# Calculated net spin moment per atom and density of states near the Fermi level of crystals of the WC type

Table below has 6 crystals of the WC type. Columns: net spin moment per atom and density of states near the Fermi level. All values calculated with PBE in SIESTA 5.4.2. Structures were relaxed beforehand with a different method, PBEsol.

| crystal | net moment per atom (μB) | DOS within 0.2 eV of the Fermi level (states/eV per atom) |
|---|---|---|
| FeNi | 1.6 | 0.813 |
| CoRh | 1.2 | 1.120 |
| CoPd | 1.1 | 0.996 |
| CoPt | 1.1 | 0.961 |
| AlCo | 0.3 | 0.642 |
| CuRh | 0.1 | 1.382 |

The net spin moment per atom of FeNi is the largest here, 1.6 μB. That of CuRh is the smallest, 0.1 μB. Checked net spin moment per atom against density of states near the Fermi level. No clear relation in this set.